For 8 sheets that contain selenium, the table reports the band gap and electron affinity. All entries come from TPSS calculations that we run in VASP 6.6.1. The crystal structures come from a prior relaxation with PBE+D3(BJ).

```
crystal                       form  band gap (eV)  electron affinity (eV)
In2SeS                    2 layers           1.34                     4.5
Bi2Se3     turned 180°, Se over Bi           0.59                     5.1
MoSe2                 single layer           1.57                     3.8
WSeS                  single layer           1.70                     3.7
BiSbTeSe2             single layer           0.98                     4.7
InSe                      3 layers           0.95                     4.6
SnSeS                     2 layers           0.95                     5.3
SnSe2                     4 layers           0.63                     5.3
```

The band gap and the electron affinity run in opposite directions: where the band gap is larger, the electron affinity is usually smaller. SnSeS and Bi2Se3 illustrate a departure: the band gap is 0.95 eV for SnSeS and 0.59 eV for Bi2Se3, but the electron affinity of SnSeS (5.3 eV) is larger than that of Bi2Se3 (5.1 eV).